Minimum direct gaps of crystals that contain oxygen: calculated values

I ran DD-r2SCANH+SOC calculations in the unnamed code for 8 crystals that contain oxygen, and the table gives their minimum direct gaps. The crystal structures used here had been relaxed beforehand with HSE06. I did not calculate the mean atomic mass. It comes directly from the chemical formula.

```
crystal          minimum direct gap (eV)  mean atomic mass (u)
Zn2SiSnO6 (R3)                       5.7                 37.35
TiZn2SnO6 (R3)                       5.3                 39.33
Zn2GeSnO6 (R3)                       5.0                 41.81
Sr3MgO4 (Pm-3m)                      4.9                 43.90
HfZn2SnO6 (R3)                       5.4                 52.40
Sr3CdO4 (Pm-3m)                      3.0                 54.91
BaSr3O4 (Pm-3m)                      5.0                 58.02
LaCuO2 (R-3m)                        4.5                 58.61
```

Of the crystals in the table, Zn2SiSnO6 has the largest minimum direct gap, at 5.7 eV, and Sr3CdO4 has the smallest minimum direct gap, at 3.0 eV. Crystals with a larger minimum direct gap mostly have a lower mean atomic mass. The tendency does not hold for HfZn2SnO6 and Zn2GeSnO6. With 5.4 eV against 5.0 eV, HfZn2SnO6 has the larger minimum direct gap, but its mean atomic mass, 52.40 u, is higher than that of Zn2GeSnO6, 41.81 u.